Here you find 8 films with (110) faces with their minimum direct gap and electron affinity, all calculated with PBEsol using GPAW. For the structures themselves I relied on a prior relaxation with PBE.

| crystal | crystal structure | film | minimum direct gap (eV) | electron affinity (eV) |
|---|---|---|---|---|
| ZnBeO2(110) | I-42d | 6.1 Å | 2.86 | 3.736 |
| GaSb(110) | zinc blende | 4.4 Å | 1.37 | 3.747 |
| Si(110) | diamond | 13.6 Å, H-capped | 0.82 | 3.812 |
| InCuTe2(110) | I-42d | 6.7 Å | 0.83 | 4.394 |
| InAs(110) | zinc blende | 13.1 Å | 0.46 | 4.432 |
| CaV2O6(110) | C2/m | 10.4 Å | 2.40 | 4.883 |
| CsRbPtCl6(110) | F-43m | 11.0 Å | 1.81 | 4.955 |
| TiO2(110) | rutile | 13.1 Å | 2.08 | 5.338 |

Minimum direct gap does not follow electron affinity here in any way I can make out. The largest minimum direct gap in the table belongs to ZnBeO2(110) (2.86 eV), the smallest to InAs(110) (0.46 eV).